### Computed formation energy and elastic constant C44 across crystals that contain tin

This table gives the formation energy and elastic constant C44 of 13 crystals that contain tin as calculated with LDA in GPAW 26.7.0.

```
crystal      structure  formation energy (eV/atom)  C44 (GPa)
SnC7             P-43m                       1.299     238.25
TiNi2Sn        Heusler                      -0.511      82.81
LiMgRhSn         F-43m                      -0.570      77.90
Si7Sn            P-43m                       0.068      65.10
LiZnPtSn         F-43m                      -0.537      61.36
LiAgPtSn         F-43m                      -0.452      61.26
Ag3Sn       Cu3Au type                      -0.019      34.70
MgZnSn    half-Heusler                      -0.141      30.78
LiAuSn2          P-3m1                      -0.349      29.35
LuZnSn    half-Heusler                      -0.369      26.44
KSnBi           P6_3mc                      -0.295      15.00
NaSnAs          P6_3mc                      -0.318      14.72
Zn3Sn       Cu3Au type                       0.162       1.33
```

No crystal here exceeds SnC7 in elastic constant C44, which reaches 238.25 GPa, and none falls below Zn3Sn, which comes to 1.33 GPa. Sorting by formation energy does not put the elastic constant C44 values into any recognisable order.